# Calculated band gap and energy above the bulk for sheets that contain selenium

The table lists the band gap and energy above the bulk of 13 sheets that contain selenium, calculated with rev-vdW-DF2 in Quantum ESPRESSO.

```
crystal               form  band gap (eV)  energy above the bulk (J/m²)
PbBi2Se4      single layer          0.957                          0.30
MgIn2Se4          2 layers          0.456                          0.24
ZrPtSe2S2         2 layers          0.418                          0.36
Ti2MoSn2Se10  single layer          0.000                          0.36
GaInTeSe          2 layers          0.647                          0.36
AlIn2Se3          2 layers          1.328                          0.26
AlCuSe2       single layer          0.000                          0.33
PtMoSnSe6     single layer          0.409                          0.38
NbTeSe            4 layers          0.000                          0.43
AlInTeSe      single layer          1.933                          0.25
Mg2Al2Se5         2 layers          1.287                          0.24
PtSe2             4 layers          0.000                          0.44
Ge2Sb4Te7Se   single layer          0.530                          0.40
```

On the whole, the energy above the bulk is lower where the band gap is larger. Against this tendency, Ge2Sb4Te7Se has a larger band gap than AlCuSe2 (0.530 eV against 0.000 eV) and still a higher energy above the bulk (0.40 J/m² against 0.33 J/m²). Splitting the table, the 4 crystals that contain aluminium give a mean band gap of 1.137 eV and the remaining ones 0.380 eV.